### Crystals of space group Fmmm that contain boron: lattice parameter c, lattice parameter b, volume per atom and density

The table below covers 7 crystals of space group Fmmm that contain boron. The lattice parameter c, lattice parameter b, volume per atom and density in it were calculated with MACE-MPA-0, using MACE.

```
crystal,c (Å),b (Å),volume per atom (Å³),density (g/cm³)
TaReB,7.984,7.797,12.41,16.9
FeCoB,7.118,7.036,8.86,7.8
MnFeB,7.157,6.987,8.71,7.7
CoNiB,6.965,6.989,8.68,8.2
NbReB,8.126,7.778,12.42,12.9
TiReB,8.019,7.710,11.88,11.4
FeNiB,7.096,7.060,8.92,7.8
```

If you sort by density, you'll see that the lattice parameter b mostly goes up along with it, so a higher density tends to come with a larger lattice parameter b. Not every crystal fits, though. CoNiB has a density of 8.2 g/cm³ against 7.8 g/cm³ for FeNiB, but its lattice parameter b, at 6.989 Å, is smaller than the 7.060 Å of FeNiB. Among these crystals, TaReB has the highest density, 16.9 g/cm³, while MnFeB has the lowest, 7.7 g/cm³.